Below are volume per atom, band gap and formation energy of 10 crystals of space group Pnma. We calculated them with GPAW at the PBE+D3(BJ) level.

\begin{tabular}{lrrr}
\hline
crystal & volume per atom (Å³) & band gap (eV) & formation energy (eV/atom) \\
\hline
MoAsI & 22.253 & 0.00 & -0.078 \\
CuPS2 & 17.543 & 0.25 & -0.191 \\
CuBiS2 & 21.448 & 0.52 & -0.372 \\
CuSbS2 & 20.147 & 0.70 & -0.342 \\
YCuS2 & 19.633 & 1.05 & -1.450 \\
SbSeI & 30.688 & 1.32 & -0.484 \\
SbSI & 28.767 & 1.56 & -0.556 \\
SbSBr & 25.998 & 1.63 & -0.635 \\
BiSBr & 26.774 & 1.90 & -0.747 \\
BaCl2 & 29.141 & 5.04 & -2.755 \\
\hline
\end{tabular}

Of all entries, SbSeI has the largest volume per atom, 30.688 Å³. CuPS2 has the smallest one, 17.543 Å³. On the whole, the band gap is larger in crystals whose volume per atom is larger. MoAsI breaks the pattern when set beside YCuS2. Its volume per atom is larger (22.253 Å³ against 19.633 Å³). Its band gap, however, is smaller (0.00 eV against 1.05 eV). The mean volume per atom is 19.693 Å³ for the 4 crystals that contain copper. It is 27.270 Å³ for all other entries.